Formation energy, band gap and effective hole mass of crystals of three elements

The entries in the table are the formation energy, band gap and effective hole mass of 7 crystals of three elements, computed with r2SCAN in VASP 6.6.1.

| crystal | formation energy (eV/atom) | band gap (eV) | hole mass (mₑ) |
|---|---|---|---|
| B2TeC (I-42d) | 0.4557 | 0.45 | 0.37 |
| Sc4GaN5 (R-3m) | -1.7965 | 0.75 | 0.64 |
| Sc2TeS2 (Immm) | -1.9379 | 1.13 | 0.29 |
| Al2CO (R-3m) | -1.4902 | 1.22 | 0.62 |
| GdInN2 (R-3m) | -0.8958 | 1.52 | 0.61 |
| CaZn3O4 (Pmm2) | -1.9678 | 1.69 | 5.07 |
| CaSn2O5 (C2/c) | -2.1627 | 2.24 | 2.23 |

There is a general tendency in the table for the formation energy to be lower when the band gap is larger. GdInN2 and Sc4GaN5 show that the rule can fail. The band gap is larger for GdInN2 (1.52 eV) than for Sc4GaN5 (0.75 eV), whereas the formation energy is higher for GdInN2 (-0.8958 eV/atom) than for Sc4GaN5 (-1.7965 eV/atom). The largest band gap in the table belongs to CaSn2O5 (2.24 eV), the smallest to B2TeC (0.45 eV).